**Crystals that contain gallium: band gaps**

GPAW 26.7.0 calculations with LDA give the band gaps listed here for 9 crystals that contain gallium. Atomic positions and cells were first relaxed with HSE06+D3. Mean atomic masses come from the formulas, not from the calculations.

| crystal | structure | mean atomic mass (u) | band gap (eV) |
|---|---|---|---|
| GaTe | R-3m | 98.66 | 0.157 |
| Ga2Te5 | C2/m | 111.06 | 0.484 |
| AlGaTe5 | Cm | 104.96 | 0.627 |
| GaSe | R-3m | 74.35 | 0.661 |
| GaSe | R3m | 74.35 | 0.777 |
| GaSe | P-6m2 | 74.35 | 0.793 |
| GaS | R-3m | 50.89 | 1.440 |
| GaHgCl4 | P-1 | 68.69 | 2.730 |
| NbGaF8 | Cmmm | 31.46 | 3.404 |

The band gap is largest for NbGaF8, at 3.404 eV, and smallest for GaTe, at 0.157 eV. The mean atomic mass and the band gap tend to move in opposite directions: a higher mean atomic mass mostly comes with a smaller band gap. An exception: Ga2Te5 has a higher mean atomic mass than GaTe (111.06 u against 98.66 u), while its band gap is larger (0.484 eV against 0.157 eV).